Calculated effective hole mass and volume per atom of crystals that contain oxygen

I ran r2SCAN calculations in the unnamed code for 12 crystals that contain oxygen. The table gives the resulting effective hole mass and volume per atom for each of them.

| crystal | hole mass (mₑ) | volume per atom (Å³) |
|---|---|---|
| Zn2Sn5O7 (C2/m) | 0.3 | 16.36 |
| Th4SeS3O4 (I4mm) | 0.4 | 18.20 |
| HfTi2Pb3O9 (P4/mmm) | 0.5 | 12.87 |
| Ac4Br3ClO4 (I4mm) | 0.8 | 23.05 |
| TaNbBi2O8 (P2) | 0.9 | 13.28 |
| Li2TaNbO6 (R-3) | 1.7 | 10.58 |
| Zr2TiSiO8 (Cmmm) | 2.0 | 10.92 |
| Nb2O5 (Cmmm) | 2.0 | 13.81 |
| TaNbO5 (P1) | 2.0 | 12.84 |
| RbO (Immm) | 2.7 | 22.11 |
| Ba3SrO8 (Immm) | 2.8 | 15.97 |
| AlInCd2O5 (P6_3/mmc) | 3.6 | 13.09 |

Of all entries, Ac4Br3ClO4 has the largest volume per atom, at 23.05 Å³, and Li2TaNbO6 the smallest, at 10.58 Å³. Sorting the table by effective hole mass does not bring the volume per atom values into any recognizable order. Averaged over the 3 crystals that contain tantalum, the volume per atom is 12.23 Å³, against 16.26 Å³ for the rest.